Below are maximum gap near the Fermi level and change in volume per atom for 10 point defects in crystals that contain tin. All numbers come from r2SCAN calculations run in the unnamed plane-wave code.

| crystal | crystal structure | defect | max. gap near the Fermi level (eV) | change in volume (%) |
|---|---|---|---|---|
| Ca2SnO4 | Pbam | Si-doped, cell of 28 atoms | 3.38 | −3.8 |
| SnS2 | Fd-3m | As-doped, cell of 24 atoms | 0.36 | −1.8 |
| CdSnO3 | Pnma | Ga-doped, cell of 40 atoms | 1.63 | −1.2 |
| Cu2ZnSnS4 | I-4 | Mn-doped, cell of 32 atoms | 0.43 | 0.6 |
| Sn3N4 | P31c | C-doped, cell of 28 atoms | 0.72 | 0.7 |
| Cu4SnP10 | R3m | 5% Ge | 0.46 | 0.8 |
| ZnSnO3 | R3c | Sb-doped, cell of 40 atoms | 1.72 | 1.0 |
| Si2Ge3SnN8 | Pm | O-doped, cell of 28 atoms | 1.88 | 1.8 |
| HfSn3S8 | R-3m | Bi-doped, cell of 48 atoms | 0.36 | 3.0 |
| Sr2SnO4 | Cmce | Bi-doped, cell of 28 atoms | 2.13 | 3.8 |

Mean maximum gap near the Fermi level: 2.21 eV for the 4 crystals that contain oxygen, 0.70 eV for all others. Here the maximum gap near the Fermi level gives no useful hint about the change in volume per atom.